**Table of films that contain indium with their computed surface energy and mean nearest-neighbour distance**

Each row is one of 13 films that contain indium, and the columns give the surface energy and mean nearest-neighbour distance. The numbers are calculated, using PET-MAD-S 1.6 as implemented in UPET 0.3.1.

```
crystal             crystal structure    film  surface energy (J/m²)  mean nearest-neighbour distance (Å)
InAg3(11-20)                    P-6m2   7.7 Å                   0.73                                2.823
GaInBiSb(11-20)                   R3m   6.8 Å                   0.41                                2.734
GaInSb2(11-20)                   P3m1   8.9 Å                   0.42                                2.688
InAuSb2(11-20)                    R3m   4.5 Å                   0.38                                2.655
In6AsP5(010)                       Cm   6.3 Å                   0.77                                2.537
AlGaInBSb4(010)                    Cm   6.4 Å                   0.47                                2.477
Al3In2SbAs4(11-20)                R3m   4.2 Å                   0.53                                2.463
AlIn2As2P(010)                     Cm   8.4 Å                   0.68                                2.448
GaIn4P5(100)                     Imm2   4.1 Å                   0.60                                2.418
AlInP2(11-20)                     R3m   8.0 Å                   0.80                                2.386
Sc3InN4(11-20)                   R-3m   4.9 Å                   2.91                                2.155
ScZnInO4(11-20)                   R3m   6.8 Å                   1.22                                1.976
AlInO3(11-20)                     R3c  10.4 Å                   1.53                                1.906
```

As a rough pattern, crystals with a larger mean nearest-neighbour distance tend to have a lower surface energy, though not every pair follows it. InAg3(11-20) and AlGaInBSb4(010) go against the trend. InAg3(11-20) has the larger mean nearest-neighbour distance of the two (2.823 Å versus 2.477 Å), but its surface energy of 0.73 J/m² is higher than the 0.47 J/m² we get for AlGaInBSb4(010). The mean nearest-neighbour distance is largest for InAg3(11-20) (2.823 Å) and smallest for AlInO3(11-20) (1.906 Å).